Table: mean nearest-neighbour distance and density of crystals of four elements

This table collects calculated mean nearest-neighbour distance and density for 13 crystals of four elements. The calculations used PBEsol and were carried out in VASP 6.6.1. Unlike the other columns, the mean atomic mass follows from the formula alone.

```
crystal            mean nearest-neighbour distance (Å)  density (g/cm³)  mean atomic mass (u)
TaAlW2Mo4 (R-3m)                                  2.70           12.782                 119.9
BaGaSnH (P3m1)                                    2.20            5.867                  81.7
Ta2Nb4AsP5 (Imm2)                                 2.52            8.448                  80.3
CeFeCoGe2 (I-4m2)                                 2.47            8.448                  80.0
Ga2BSb2As (Imm2)                                  2.33            5.702                  78.1
Hf2TiPb3O9 (P3m1)                                 2.08            9.643                  78.0
Al2GaSb2As (P3m1)                                 2.56            4.507                  73.7
Ba3HfTiO7 (I4mm)                                  2.19            7.040                  62.5
KScI2N2 (P4/mbm)                                  2.31            3.400                  61.0
ZrFe2PbO6 (R3)                                    2.01            7.175                  50.6
TiZn2PbO6 (R3)                                    1.96            7.127                  48.2
Sc4AlIn3N8 (Cm)                                   2.20            6.052                  41.5
LiMn2AgO4 (Pmm2)                                  1.99            5.594                  36.1
```

Crystals with a higher mean atomic mass tend to have a larger mean nearest-neighbour distance as well, though not without exception. The tendency does not hold for BaGaSnH and Al2GaSb2As. Although BaGaSnH has a higher mean atomic mass (81.7 u against 73.7 u), its mean nearest-neighbour distance is smaller (2.20 Å against 2.56 Å). The largest and smallest values of mean nearest-neighbour distance are found for TaAlW2Mo4 (2.70 Å) and TiZn2PbO6 (1.96 Å) respectively.